We calculated the maximum gap near the Fermi level and defect formation energy of 7 point defects in crystals that contain sulfur with PBEsol in GPAW 26.7.0 and list the results below.

\begin{tabular}{lrrrr}
\hline
crystal & crystal structure & defect & max. gap near the Fermi level (eV) & defect formation energy (eV) \\
\hline
ZrHf2Se3S3 & – & Zr-on-Hf antisite (next to 5 S and 1 Se), sheet, cell of 27 atoms & 0.56 & 0.0 \\
LaCuSO & P4/nmm & La vacancy, cell of 31 atoms & 2.07 & 9.5 \\
ZnS & P4\_2/mnm & Zn vacancy, cell of 31 atoms & 2.24 & 2.5 \\
PtS & P4\_2/mmc & Pt vacancy, −1\% biaxial strain in the (001) plane, cell of 31 atoms & 0.41 & 2.0 \\
BiSbS3 & C2 & S vacancy (next to 1 Bi and 1 Sb), cell of 29 atoms & 0.73 & 0.7 \\
Zn2SeS & P-4m2 & Se vacancy, cell of 31 atoms & 1.87 & 3.5 \\
TiCdSb2S6 & R3 & Sb vacancy (site 2 of 2), cell of 29 atoms & 0.62 & 2.2 \\
\hline
\end{tabular}

No crystal in the table exceeds the La vacancy in LaCuSO in defect formation energy, at 9.5 eV, and none falls below the Zr-on-Hf antisite in ZrHf2Se3S3, at 0.0 eV. Crystals with a larger maximum gap near the Fermi level tend to have a higher defect formation energy as well. Compared with the Pt vacancy in PtS, the Zr-on-Hf antisite in ZrHf2Se3S3 has a larger maximum gap near the Fermi level (0.56 eV against 0.41 eV) but a lower defect formation energy (0.0 eV against 2.0 eV), contrary to the trend. Energies are for neutral defects, with the pure elements as the source and sink of exchanged atoms.